The band gap and effective electron mass given below for 9 crystals of four elements come from calculations with BEEF-vdW in VASP 6.6.1.

| crystal | structure | band gap (eV) | electron mass (mₑ) |
|---|---|---|---|
| ScTaPb2O6 | Fm-3m | 2.694 | 0.295 |
| HfGe2SnO8 | I-4 | 2.138 | 0.273 |
| ScAl2Ag3O6 | C2/m | 1.602 | 0.481 |
| AlGaIn2S4 | I-42m | 0.329 | 0.246 |
| Ti4PdPt3Ge4 | P-43m | 0.806 | 0.563 |
| ZnCdC2N4 | R-3m | 2.249 | 0.642 |
| Ti4Pd3PtGe4 | P-43m | 0.593 | 1.062 |
| Ca2ScTaO6 | Fm-3m | 3.236 | 0.591 |
| BaYSe2F | P4/mmm | 1.728 | 0.367 |

No consistent trend links the effective electron mass to the band gap in these data. At one end of the range sits Ti4Pd3PtGe4, whose effective electron mass is 1.062 mₑ, and at the other end sits AlGaIn2S4, with 0.246 mₑ.